### Table: change in volume per atom and distance to the site's neighbours for nitrogen-doped crystals that contain carbon

This table lists the change in volume per atom and distance to the site's neighbours of 18 nitrogen-doped crystals that contain carbon. All values were calculated with SevenNet-l3i5 in SevenNet.

```
crystal    crystal structure                                                                 defect  change in volume (%)  mean distance to neighbours (Å)
Y2CO                    R-3m                                              N-doped, cell of 28 atoms                 -0.20                            2.491
YTaC2                   R-3m                                              N-doped, cell of 28 atoms                 -0.31                            2.387
Hf3Ta3BC5                 Cm                                              N-doped, cell of 36 atoms                 -0.14                            2.294
Zr2InC              P6_3/mmc                                              N-doped, cell of 32 atoms                 -0.85                            2.293
TaC                rock salt                                              N-doped, cell of 32 atoms                 -0.24                            2.289
Ta2NbC3                P-3m1                                              N-doped, cell of 24 atoms                 -0.27                            2.283
TiTa2C3                 C2/m  N-doped, −0.75% biaxial strain in the (11-20) plane, cell of 24 atoms                 -0.19                            2.261
TiC                rock salt                                              N-doped, cell of 32 atoms                 -0.41                            2.175
Si3Ge2C                I-4m2                                              N-doped, cell of 30 atoms                  1.38                            2.116
Mo2C                   P-31m                                              N-doped, cell of 27 atoms                 -0.07                            2.108
Ge2SnC3                   Cc                                              N-doped, cell of 36 atoms                 -0.10                            2.091
Ga2CO                    R3m                                              N-doped, cell of 28 atoms                 -1.64                            2.000
TiSiC2                  P3m1                                              N-doped, cell of 48 atoms                 -0.66                            1.981
Si4SnC5                 P3m1                                              N-doped, cell of 40 atoms                 -0.24                            1.942
VSi3C4                  P3m1                                              N-doped, cell of 32 atoms                 -0.22                            1.933
Mn3SnC                 Pm-3m                                              N-doped, cell of 35 atoms                 -0.41                            1.931
Si2GeSnC2               P3m1                                              N-doped, cell of 36 atoms                 -0.06                            1.900
Na2MgC2O6                R-3                                              N-doped, cell of 44 atoms                  0.58                            1.281
```

Start with the extremes. N-doped Si3Ge2C has the largest change in volume per atom in the table, at 1.38 %. N-doped Ga2CO has the smallest, at -1.64 %. Look at the distance to the site's neighbours and change in volume per atom columns side by side. No clear trend appears in this set. Compare two groups. Group one: the 3 crystals that contain germanium, with a mean change in volume per atom of 0.41 %. Group two: the rest, with -0.35 %.